Below are maximum atomic spin moment and maximum gap near the Fermi level of 7 point defects in crystals that contain bismuth, calculated with HSEsol using VASP. All structures had been relaxed with PBE before these runs.

| crystal | crystal structure | defect | max. spin moment of an atom (μB) | max. gap near the Fermi level (eV) |
|---|---|---|---|---|
| Cs2AgBiCl6 | Fm-3m | Si-doped, cell of 40 atoms | 0.26 | 2.613 |
| BiFeO3 | R3c | Fe-on-Bi antisite, cell of 30 atoms | 4.19 | 2.484 |
| KBiS2 | R-3m | Bi-on-K antisite, cell of 28 atoms | 0.00 | 1.674 |
| Bi2Se3 | – | Bi vacancy, sheet, cell of 34 atoms | 0.23 | 1.279 |
| Bi2Te2S | – | Te-on-Bi antisite, sheet, cell of 35 atoms | 0.07 | 1.001 |
| BiSbSe3 | – | 25% Mn, sheet | 4.19 | 0.895 |
| Bi2Te2Se | – | Bi-on-Se antisite, sheet, cell of 35 atoms | 0.29 | 0.555 |

I see no consistent link between the maximum gap near the Fermi level and the maximum atomic spin moment in these data. The largest maximum gap near the Fermi level belongs to Si-doped Cs2AgBiCl6 (2.613 eV) and the smallest to the Bi-on-Se antisite in Bi2Te2Se (0.555 eV). The 3 crystals that contain selenium have a mean maximum gap near the Fermi level of 0.910 eV, the others 1.943 eV.